**Calculated lattice parameter b, formation energy and mean nearest-neighbour distance of crystals of space group Fmmm that contain boron**

Listed below are 8 crystals of space group Fmmm that contain boron together with their lattice parameter b, formation energy and mean nearest-neighbour distance, as calculated with PET-OMat-S using UPET.

\begin{tabular}{lrrr}
\hline
crystal & b (Å) & formation energy (eV/atom) & mean nearest-neighbour distance (Å) \\
\hline
CoNiB & 7.013 & -0.26 & 2.1199 \\
FeNiB & 7.032 & -0.26 & 2.1267 \\
FeCoB & 7.032 & -0.28 & 2.1303 \\
MnCoB & 7.007 & -0.33 & 2.1319 \\
CrFeB & 7.072 & -0.32 & 2.1492 \\
CoPdB & 7.245 & -0.01 & 2.2336 \\
FeWB & 7.581 & -0.11 & 2.2924 \\
NbFeB & 7.359 & -0.09 & 2.3027 \\
\hline
\end{tabular}

For most pairs of crystals, the one with the larger lattice parameter b also has the higher formation energy. The comparison of CrFeB with CoNiB departs from the trend: the lattice parameter b is 7.072 Å for CrFeB and 7.013 Å for CoNiB, but the formation energy is -0.32 eV/atom and -0.26 eV/atom, so CrFeB has the lower value. Likewise, FeWB has a larger lattice parameter b than CoPdB (7.581 Å versus 7.245 Å), while its formation energy is lower, at -0.11 eV/atom against -0.01 eV/atom. Among these crystals, CoPdB has the highest formation energy, at -0.01 eV/atom, and MnCoB the lowest, at -0.33 eV/atom.